### Sheets that contain arsenic: ionisation energy, band gap and electron affinity

This table covers 8 sheets that contain arsenic. Their ionisation energy, band gap and electron affinity were calculated with HSE06@PBE using GPAW. Structural relaxation preceded these calculations and was done with r2SCAN.

```
crystal,ionisation energy (eV),band gap (eV),electron affinity (eV)
GeAs,5.569,2.1,3.44
Sb2AsPSe8,5.641,1.1,4.51
SiAs,5.809,2.4,3.43
PbAsSe,6.109,1.3,4.79
Sb2AsPS8,6.114,1.7,4.37
GeAsSe,6.178,2.7,3.49
SnAsSe,6.249,2.4,3.82
SbAsO4,7.548,5.1,2.41
```

Crystals with a larger band gap tend to have a smaller electron affinity. Compared with SiAs, GeAsSe has a larger band gap, 2.7 eV against 2.4 eV. Even so, its electron affinity of 3.49 eV is larger than that of SiAs, 3.43 eV. A mean electron affinity of 4.15 eV holds for the 4 crystals that contain selenium. For the remaining crystals it is 3.41 eV. Of the crystals listed, PbAsSe has the largest electron affinity, 4.79 eV, and SbAsO4 the smallest, 2.41 eV.